The table lists the elastic constant C33, elastic constant C44 and elastic constant C13 of 16 crystals that contain gold, calculated with HSE06 in the unnamed code.

\begin{tabular}{lrrrr}
\hline
crystal & structure & C33 (GPa) & C44 (GPa) & C13 (GPa) \\
\hline
ScAuO2 & R-3m & 383.07 & 21.53 & 107.89 \\
InNi2Au & P4/mmm & 193.14 & 94.14 & 134.01 \\
Ca2AuBrO2 & R-3m & 112.73 & 17.52 & 33.51 \\
SrCuAuGe2 & I-4m2 & 142.54 & 44.58 & 55.64 \\
Y3Zn2Au & P4/mmm & 104.49 & 46.51 & 49.32 \\
AuSn & NiAs type & 158.84 & 26.48 & 55.75 \\
AuSi & NiAs type & 227.71 & 10.79 & 74.04 \\
La2CuAu & P4/mmm & 84.44 & 22.67 & 42.11 \\
NbAu3 & P4/mmm & 208.17 & 65.19 & 144.57 \\
BaAuSi2Ge & I4mm & 121.07 & 58.47 & 38.24 \\
NiAu2Sn & P4/mmm & 153.12 & 15.45 & 116.98 \\
InAuPd2 & P4/mmm & 198.27 & 75.79 & 125.69 \\
InNiAuSn & P3m1 & 183.88 & 46.45 & 76.56 \\
AuPb & NiAs type & 125.83 & 23.18 & 50.60 \\
AlGaAu2O4 & R-3m & 499.94 & 33.71 & 106.37 \\
Au4W & I4/m & 214.90 & 34.03 & 166.64 \\
\hline
\end{tabular}

- Elastic constant C33: maximum 499.94 GPa (AlGaAu2O4), minimum 84.44 GPa (La2CuAu).
- In most cases, the crystal with the higher elastic constant C33 also has the higher elastic constant C13.
- An exception: the elastic constant C33 of AuSi is higher than that of InNi2Au (227.71 GPa against 193.14 GPa), but its elastic constant C13 is lower (74.04 GPa against 134.01 GPa).
- Of the crystals, 3 contain oxygen. Their mean elastic constant C33 is 331.91 GPa, against 162.80 GPa for the others.